### Results for sheets that contain bismuth: effective hole mass, electron affinity and minimum direct gap

This table lists the effective hole mass, electron affinity and minimum direct gap of 6 sheets that contain bismuth, calculated with LDA in CP2K 2026.2.

| crystal | form | hole mass (mₑ) | electron affinity (eV) | minimum direct gap (eV) |
|---|---|---|---|---|
| BiClO | 2 layers | 0.752 | 5.332 | 2.878 |
| Bi2Se3 | single layer | 0.612 | 5.146 | 1.239 |
| BiSbTe3 | 3 layers | 0.463 | 4.703 | 0.318 |
| Bi2Sb2Te5S | single layer | 0.416 | 4.601 | 0.943 |
| Sn2BiSb3Te8 | 2 layers | 0.255 | 4.544 | 0.350 |
| GeBi2Te4 | 2 layers | 0.180 | 4.357 | 0.557 |

The order by electron affinity and the order by effective hole mass are identical for every crystal in the table. Among these, BiClO has the largest effective hole mass (0.752 mₑ) and GeBi2Te4 has the smallest effective hole mass (0.180 mₑ).